### Calculated band gap and electron affinity for films that contain phosphorus

We use VASP with HSE06 to calculate the band gap and electron affinity of 11 films that contain phosphorus. The table shows the results.

| crystal | crystal structure | film | band gap (eV) | electron affinity (eV) |
|---|---|---|---|---|
| KZnP(11-20) | P6_3/mmc | 4.0 Å | 1.90 | 1.3 |
| Ba4P2O(110) | Cmce | 16.2 Å | 1.50 | 1.3 |
| Ca2PN3(001) | Cmce | 5.6 Å | 3.16 | 1.5 |
| SrZn2P2(11-20) | P-3m1 | 8.1 Å | 1.92 | 2.4 |
| Sr2ZnBiP(010) | P2_1/m | 4.5 Å | 1.62 | 2.7 |
| ZnP2(100) | Pna2_1 | 18.4 Å | 2.17 | 3.2 |
| Al4GaAsP4(010) | Cm | 3.9 Å | 2.88 | 3.5 |
| AlBPN(11-20) | P3m1 | 4.7 Å | 2.28 | 3.6 |
| AlSiP3(001) | Pnma | 6.1 Å | 1.89 | 3.7 |
| ZnAlPS(11-20) | R3m | 9.6 Å | 2.59 | 3.8 |
| Al4Sb2AsP(010) | Cm | 8.3 Å | 1.57 | 4.0 |

The mean electron affinity is 3.7 eV for the 5 crystals that contain aluminium, compared with 2.1 eV for the rest of the table. The band gap does not follow the electron affinity in any clear way here.